The table lists the ionisation energy and mean nearest-neighbour distance of 6 films with (10-10) faces that contain nitrogen, calculated with PBE in GPAW.

| crystal | crystal structure | film | ionisation energy (eV) | mean nearest-neighbour distance (Å) |
|---|---|---|---|---|
| InN(10-10) | wurtzite | 6.2 Å | 5.26 | 2.087 |
| AlIn5N6(10-10) | P31m | 10.5 Å | 5.33 | 2.040 |
| Sc2AlN3(10-10) | P-3m1 | 10.8 Å | 3.95 | 2.037 |
| AlN(10-10) | P6_3/mmc | 8.6 Å | 4.78 | 1.896 |
| B6As2PN3(10-10) | P31m | 8.9 Å | 4.49 | 1.623 |
| BN(10-10) | wurtzite | 4.4 Å | 5.70 | 1.423 |

The mean nearest-neighbour distance does not follow the ionisation energy in any recognisable way within this table. Of the crystals in the table, InN(10-10) has the largest mean nearest-neighbour distance, 2.087 Å, and BN(10-10) the smallest mean nearest-neighbour distance, 1.423 Å.